Calculations with PBE in VASP yield the band gap, surface energy and mean nearest-neighbour distance of 9 films that contain gallium, which the table collects.

```json
[
  {"crystal": "AlGaO3(0001)", "crystal structure": "R-3", "film": "17.9 Å", "band gap (eV)": 3.565, "surface energy (J/m²)": 0.9, "mean nearest-neighbour distance (Å)": 1.8852},
  {"crystal": "MgGaInO4(11-20)", "crystal structure": "R3m", "film": "8.5 Å", "band gap (eV)": 1.639, "surface energy (J/m²)": 1.1, "mean nearest-neighbour distance (Å)": 1.9759},
  {"crystal": "Ga2SbAs(11-20)", "crystal structure": "P3m1", "film": "4.2 Å", "band gap (eV)": 1.513, "surface energy (J/m²)": 0.3, "mean nearest-neighbour distance (Å)": 2.4865},
  {"crystal": "Al4GaSb5(11-20)", "crystal structure": "R3m", "film": "4.4 Å", "band gap (eV)": 1.368, "surface energy (J/m²)": 0.4, "mean nearest-neighbour distance (Å)": 2.6438},
  {"crystal": "GaIn2As2P(100)", "crystal structure": "I-4m2", "film": "8.4 Å", "band gap (eV)": 0.898, "surface energy (J/m²)": 0.5, "mean nearest-neighbour distance (Å)": 2.5268},
  {"crystal": "GaIn3Sb4(010)", "crystal structure": "Cm", "film": "11.6 Å", "band gap (eV)": 0.487, "surface energy (J/m²)": 0.4, "mean nearest-neighbour distance (Å)": 2.7764},
  {"crystal": "Ga3SbAsP(100)", "crystal structure": "Imm2", "film": "6.2 Å", "band gap (eV)": 0.000, "surface energy (J/m²)": 0.6, "mean nearest-neighbour distance (Å)": 2.4738},
  {"crystal": "Ga2CO(11-20)", "crystal structure": "P3m1", "film": "10.0 Å", "band gap (eV)": 0.000, "surface energy (J/m²)": 1.0, "mean nearest-neighbour distance (Å)": 1.9473},
  {"crystal": "Ga3AsN2(100)", "crystal structure": "I-4m2", "film": "5.3 Å", "band gap (eV)": 0.000, "surface energy (J/m²)": 0.9, "mean nearest-neighbour distance (Å)": 2.0335}
]
```

The mean nearest-neighbour distance and the surface energy mostly move in opposite directions: crystals with a larger mean nearest-neighbour distance usually show a lower surface energy. MgGaInO4(11-20) and AlGaO3(0001) go against this tendency: MgGaInO4(11-20) has the larger mean nearest-neighbour distance of the two (1.9759 Å against 1.8852 Å), yet its surface energy, 1.1 J/m², is higher than that of AlGaO3(0001), 0.9 J/m². No crystal here exceeds GaIn3Sb4(010) in mean nearest-neighbour distance, and none falls below AlGaO3(0001).